In this round I calculated density and mean nearest-neighbour distance for 11 crystals that contain oxygen using SevenNet 0.13.0 with SevenNet-0, and I list the values here. The mean atomic mass column is taken from the formulas and not from any of the runs. I should add that these calculations say nothing about whether every one of these crystals can be made. Some exist only on paper.

```
crystal     structure  density (g/cm³)  mean nearest-neighbour distance (Å)  mean atomic mass (u)
LaTaO4           C2/c            7.535                               1.9979                 63.98
TaInSn2O6       Fm-3m            7.441                               2.1889                 62.92
ZrHfSiSnO8       Pmmm            6.442                               1.9738                 45.38
ZrHf2GeO8          Cm            6.371                               1.9409                 54.07
SiGeN2O            Cc            3.642                               1.7053                 28.95
TiSiO4           P6_3            1.853                               1.6620                 23.32
MgZnCu2O4        P3m1            4.871                               1.9730                 35.10
Bi4AsBrO4        C2/m            8.931                               2.4821                105.47
CuO2            Fd-3m            4.533                               1.9409                 31.85
WO3            P2_1/c            6.659                               1.8736                 57.96
LuYO3           P-3m1            7.796                               2.2546                 62.37
```

I find the largest mean nearest-neighbour distance for Bi4AsBrO4, at 2.4821 Å, and the smallest mean nearest-neighbour distance for TiSiO4, at 1.6620 Å. As far as I can see, the density tends to follow the mean nearest-neighbour distance: where the mean nearest-neighbour distance is larger, the density is usually higher too. The trend fails for MgZnCu2O4 and WO3. MgZnCu2O4 leads in mean nearest-neighbour distance, 1.9730 Å to 1.8736 Å, and yet its density of 4.871 g/cm³ is lower than the 6.659 g/cm³ of WO3.